This table gives the defect formation energy and outward shift of the neighbours for 13 point defects in crystals that contain tin. The values come from calculations with PET-OMat-S, done in UPET.

| crystal | crystal structure | defect | defect formation energy (eV) | mean outward shift of neighbours (Å) |
|---|---|---|---|---|
| Ge3Sn | Cm | Sn-on-Ge antisite (site 2 of 9), cell of 24 atoms | 0.1 | 0.1 |
| SiSnC2 | P3m1 | C vacancy (next to 1 Si and 3 Sn), cell of 35 atoms | 0.5 | 0.0 |
| Si4SnC | P3m1 | Sn-on-Si antisite (next to 1 Si and 3 Sn), −1.6% biaxial strain in the (0001) plane, cell of 24 atoms | 0.7 | 0.2 |
| PbSnS2 | C2/m | Pb vacancy, cell of 31 atoms | 1.1 | 0.1 |
| KInSn | half-Heusler | K-on-In antisite, cell of 24 atoms | 1.2 | 0.2 |
| KSnP | P6_3mc | K vacancy, cell of 23 atoms | 1.2 | 0.0 |
| Si4Ge3Sn | Pm | Si vacancy (site 3 of 4), +0.75% biaxial strain in the (100) plane, cell of 31 atoms | 1.4 | -0.5 |
| MnAuSn | half-Heusler | Sn vacancy, cell of 23 atoms | 2.3 | -0.1 |
| InCo3SnS2 | R-3m | Co-on-In antisite, cell of 28 atoms | 2.5 | 0.0 |
| Si2Ge3Sn | P3m1 | Si vacancy (site 2 of 4), cell of 47 atoms | 2.6 | -0.6 |
| Si7Sn3 | R3m | Sn vacancy (site 3 of 3), cell of 29 atoms | 2.6 | -0.6 |
| Si14GeSn | P-42m | Si vacancy (site 3 of 5), cell of 31 atoms | 2.9 | -0.4 |
| CdSnAs2 | P-4m2 | Sn vacancy, cell of 31 atoms | 3.0 | -0.4 |

The defect formation energy of the Sn vacancy in CdSnAs2 is 3.0 eV, the highest in the table. The defect formation energy of the Sn-on-Ge antisite in Ge3Sn is 0.1 eV, the lowest. Most crystals with a larger outward shift of the neighbours have a lower defect formation energy. The rule is not strict. The tendency fails for the K-on-In antisite in KInSn and the C vacancy in SiSnC2. Of the two, the K-on-In antisite in KInSn has the larger outward shift of the neighbours, with 0.2 Å against 0.0 Å. But the defect formation energy of the K-on-In antisite in KInSn is higher: 1.2 eV against 0.5 eV.

The pure elements serve as the source and sink of atoms. The defects themselves are neutral.